This table holds calculated maximum atomic spin moment, gap between filled and empty levels and defect formation energy for 9 fluorine interstitials. The calculations used r2SCAN and were run in VASP.

| crystal | crystal structure | defect | max. spin moment of an atom (μB) | gap between filled and empty levels (eV) | defect formation energy (eV) |
|---|---|---|---|---|---|
| CaH2 | Pnma | F interstitial, cell of 25 atoms | 0.087 | 0.57 | -3.390 |
| TeO2 | P4_12_12 | F interstitial, cell of 25 atoms | 0.236 | 0.36 | -0.332 |
| ZrHfGe2O8 | I-4 | F interstitial, cell of 25 atoms | 0.262 | 0.59 | 1.629 |
| CsCl | CsCl type | F interstitial, cell of 33 atoms | 0.390 | 1.19 | -0.620 |
| LiF | rock salt | F interstitial, cell of 33 atoms | 0.431 | 2.22 | 8.521 |
| BaLiF3 | cubic perovskite | F interstitial, cell of 41 atoms | 0.441 | 1.51 | 1.532 |
| SiGeO4 | C2 | F interstitial, cell of 37 atoms | 0.504 | 1.16 | 0.032 |
| ZnAl3GaCdO8 | R3m | F interstitial, cell of 29 atoms | 0.573 | 1.47 | 1.341 |
| Si3GeO8 | C2 | F interstitial, cell of 25 atoms | 0.601 | 1.41 | 0.391 |

In most cases, the crystal with the larger gap between filled and empty levels also has the larger maximum atomic spin moment. An exception: the F interstitial in LiF has a larger gap between filled and empty levels than the F interstitial in Si3GeO8 (2.22 eV against 1.41 eV), yet its maximum atomic spin moment of 0.431 μB is smaller than the 0.601 μB of the F interstitial in Si3GeO8. Each defect is neutral. Its energy assumes that atoms are exchanged with the pure elements.